Mean nearest-neighbour distance, formation energy and effective electron mass for a set of crystals that contain germanium: calculated values

For 16 crystals that contain germanium, the mean nearest-neighbour distance, formation energy and effective electron mass were calculated with r2SCAN using the unnamed plane-wave code. The results are collected in the following table. The column for mean atomic mass is computed from the formula of each crystal and is independent of the method used.

| crystal | mean nearest-neighbour distance (Å) | mean atomic mass (u) | formation energy (eV/atom) | electron mass (mₑ) |
|---|---|---|---|---|
| Lu4GeSnTe2 (I-4) | 2.802 | 143.30 | -0.64 | 1.0 |
| MgAg2GeSe4 (I-4) | 2.473 | 78.57 | -0.55 | 0.1 |
| Ge3As4 (P31c) | 2.453 | 73.94 | 0.12 | 0.3 |
| Ge4Se7S (C2) | 2.337 | 72.95 | -0.32 | 1.1 |
| Cs4GeSnCl12 (R-3m) | 2.671 | 63.80 | -1.73 | 0.7 |
| HfGeS4 (I4_1/a) | 2.310 | 63.23 | -0.94 | 0.3 |
| Mg2GeSnAs2P2 (C2) | 2.443 | 56.47 | -0.39 | 0.1 |
| HfGeO4 (P-6m2) | 1.779 | 52.52 | -2.57 | 0.7 |
| Ge3SnS8 (C2) | 2.239 | 49.42 | -0.43 | 0.5 |
| Si7Ge5 (P3m1) | 2.384 | 46.65 | 0.03 | 0.3 |
| MgGeSn2O6 (R3) | 2.065 | 43.03 | -1.79 | 0.8 |
| GeSnO4 (Cmmm) | 1.921 | 42.56 | -1.79 | 0.2 |
| ZnCdGe2O6 (R3) | 1.923 | 41.90 | -1.68 | 0.2 |
| HfSi4Ge3O16 (P1) | 1.664 | 31.86 | -2.57 | 0.6 |
| Si4GeSnN8 (Pm) | 1.755 | 29.70 | -0.78 | 0.4 |
| Ti2SiGeO8 (Immm) | 1.842 | 27.04 | -2.79 | 0.8 |

No crystal in the table exceeds the mean nearest-neighbour distance of Lu4GeSnTe2, which is 2.802 Å, and none falls below that of HfSi4Ge3O16, which is 1.664 Å. A larger mean nearest-neighbour distance mostly goes together with a higher mean atomic mass in this table. The tendency does not hold for MgGeSn2O6 and HfGeO4: with 2.065 Å the mean nearest-neighbour distance of MgGeSn2O6 is larger than the 1.779 Å of HfGeO4, while the mean atomic mass of MgGeSn2O6, 43.03 u, is lower than that of HfGeO4, 52.52 u. Another exception is found for Cs4GeSnCl12 and Ge3As4. Although Cs4GeSnCl12 has the larger mean nearest-neighbour distance, at 2.671 Å against 2.453 Å, its mean atomic mass of 63.80 u is lower than the 73.94 u obtained for Ge3As4.